**Data for crystals of space group P3m1 that contain nitrogen: calculated elastic constant C11, mean nearest-neighbour distance and Young's modulus**

The following data cover 9 crystals of space group P3m1 that contain nitrogen. For each, the table gives the elastic constant C11, mean nearest-neighbour distance and Young's modulus, calculated with PET-OMat-S in UPET.

```
crystal	C11 (GPa)	mean nearest-neighbour distance (Å)	Young's modulus (GPa)
In3AsPN	96.85	2.401	71
NiSnN2	233.20	2.021	97
YSc3In4N8	196.49	2.152	113
ZrW3N4	268.62	1.991	125
Al4GaBN6	286.89	1.821	194
Al3GaIn2N6	276.18	1.949	221
Zr4Ta2CN5	389.15	2.282	295
TiMoCN	478.08	2.155	390
TaVCN	572.12	2.145	464
```

The highest Young's modulus in the table belongs to TaVCN (464 GPa). The lowest Young's modulus belongs to In3AsPN (71 GPa). As a rule, crystals with a higher Young's modulus also have a higher elastic constant C11, though the tendency is not strict. YSc3In4N8 and NiSnN2 show an exception. The Young's modulus is higher for YSc3In4N8 (113 GPa, against 97 GPa for NiSnN2), yet the elastic constant C11 of YSc3In4N8 is lower: 196.49 GPa against 233.20 GPa.